### Minimum direct gap, volume per atom and formation energy across crystals of space group Cm, as calculated

The minimum direct gap, volume per atom and formation energy shown for these 11 crystals of space group Cm are calculated values, obtained with PBEsol in GPAW. No calculation is behind the mean atomic mass. The formula of each crystal determines it.

| crystal | mean atomic mass (u) | minimum direct gap (eV) | volume per atom (Å³) | formation energy (eV/atom) |
|---|---|---|---|---|
| MgZn3Te4 | 91.36 | 1.28 | 29.16 | -0.486 |
| B5P4N | 19.20 | 1.09 | 10.34 | -0.385 |
| CsAuBr2Cl | 105.03 | 0.33 | 31.84 | -1.055 |
| NaLiAs2Se4 | 61.96 | 0.57 | 22.35 | -0.519 |
| AlGa6SbAs6 | 72.62 | 0.29 | 23.80 | -0.280 |
| Al2InSbP2 | 58.75 | 1.03 | 24.55 | -0.308 |
| AlGa2As3 | 65.20 | 0.73 | 23.00 | -0.347 |
| K2Ge2I3Br3 | 84.39 | 0.58 | 37.49 | -1.061 |
| MgZn2CdS4 | 49.46 | 1.90 | 21.35 | -0.914 |
| Al2B3P5 | 24.13 | 0.64 | 14.75 | -0.284 |
| Zn2BeHg3Te6 | 125.60 | 0.23 | 30.01 | -0.232 |

In most rows, volume per atom and mean atomic mass move together: a larger volume per atom usually comes with a higher mean atomic mass. Al2InSbP2 and AlGa2As3 do not fit the pattern. The volume per atom of Al2InSbP2, 24.55 Å³, is larger than that of AlGa2As3, 23.00 Å³, but its mean atomic mass is lower: 58.75 u versus 65.20 u. K2Ge2I3Br3 and Zn2BeHg3Te6 likewise do not follow the rule. The volume per atom of K2Ge2I3Br3 is 37.49 Å³ and thus larger than that of Zn2BeHg3Te6 at 30.01 Å³, whereas the mean atomic mass of K2Ge2I3Br3, 84.39 u, is lower than that of Zn2BeHg3Te6, 125.60 u. At the top stands K2Ge2I3Br3, whose volume per atom of 37.49 Å³ is the largest in the table. At the other end lies B5P4N, at 10.34 Å³.